Calculated values: electron affinity and ionisation energy of films that contain gallium

In the following table, 8 films that contain gallium are compared by their electron affinity and ionisation energy, as calculated with LDA in GPAW. Before these calculations, all structures had been relaxed using r2SCAN.

| crystal | crystal structure | film | electron affinity (eV) | ionisation energy (eV) |
|---|---|---|---|---|
| GaInS3(110) | C2/m | 11.0 Å | 5.49 | 5.6 |
| AlGaSbAs(11-20) | R3m | 6.3 Å | 4.89 | 5.1 |
| AlGa2Sb3(11-20) | P3m1 | 6.6 Å | 4.71 | 4.8 |
| GaIn2AsP2(010) | Imm2 | 6.1 Å | 4.69 | 5.1 |
| Ga3Sb2As(100) | I-4m2 | 8.5 Å | 4.38 | 4.8 |
| Ga2InSbAs2(11-20) | P3m1 | 8.5 Å | 4.17 | 5.0 |
| Ga4InP5(010) | Cm | 3.9 Å | 3.95 | 5.8 |
| Ga5As4P(100) | Imm2 | 4.0 Å | 3.90 | 5.5 |

The ionisation energy and the electron affinity of these crystals show no evident connection. Taken as a group, the 3 crystals that contain phosphorus average 4.18 eV in electron affinity. The others average 4.73 eV. Values of the electron affinity extend from 5.49 eV in the case of GaInS3(110) to 3.90 eV in the case of Ga5As4P(100).